The table below covers 15 films that contain oxygen. For each one it gives the electron affinity, ionisation energy and band gap as I computed them with vdW-DF-cx in SIESTA. For the structures I used PBE relaxations done in advance, with a different method from the one used here.

```
crystal         crystal structure                     film  electron affinity (eV)  ionisation energy (eV)  band gap (eV)
GeSnO4(100)                  Cmmm                   13.1 Å                     7.3                    7.91          0.576
MgZn4CdO6(010)                 Cm                   10.0 Å                     4.9                    6.40          1.451
SiGeO4(001)                P2_1/c                    9.4 Å                     4.6                    7.08          2.470
Zr5Se2O8(001)                   –  14 Å, Se at the surface                     4.6                    6.17          1.572
Zr5S2O8(001)                    –   14 Å, S at the surface                     4.6                    6.63          2.053
InCuO2(11-20)                R-3m                    8.4 Å                     4.4                    4.64          0.225
ZrTiO4(100)               P-42_1m                    9.5 Å                     4.4                    7.26          2.872
ScAl2InO6(001)             P2_1/c                    5.1 Å                     4.4                    6.54          2.155
Ta2O5(010)                   Cmmm                    6.6 Å                     3.8                    5.52          1.755
Si2N2O(010)                Cmc2_1                    8.3 Å                     3.7                    6.61          2.865
TaAlN2O(010)                   Cc                    6.1 Å                     3.5                    4.89          1.344
ZrO2(001)                       –   14 Å, O at the surface                     2.7                    5.65          2.939
Na2HgO2(110)               I4/mmm                    4.9 Å                     2.4                    4.45          2.038
HfO2(100)                P4_2/nmc                    9.0 Å                     1.9                    5.00          3.148
BaSrO2(11-20)                R-3m                    5.7 Å                     0.9                    1.81          0.954
```

As a rough trend, the entries with a larger electron affinity also have a higher ionisation energy. I'd point to MgZn4CdO6(010) and ZrTiO4(100) as one exception. The electron affinity is 4.9 eV for MgZn4CdO6(010) and 4.4 eV for ZrTiO4(100), while the ionisation energy is 6.40 eV for MgZn4CdO6(010) and 7.26 eV for ZrTiO4(100), so the ionisation energy of MgZn4CdO6(010) is lower despite its larger electron affinity. Of all the entries, GeSnO4(100) comes out with the highest ionisation energy (7.91 eV), while the lowest ionisation energy belongs to BaSrO2(11-20) (1.81 eV).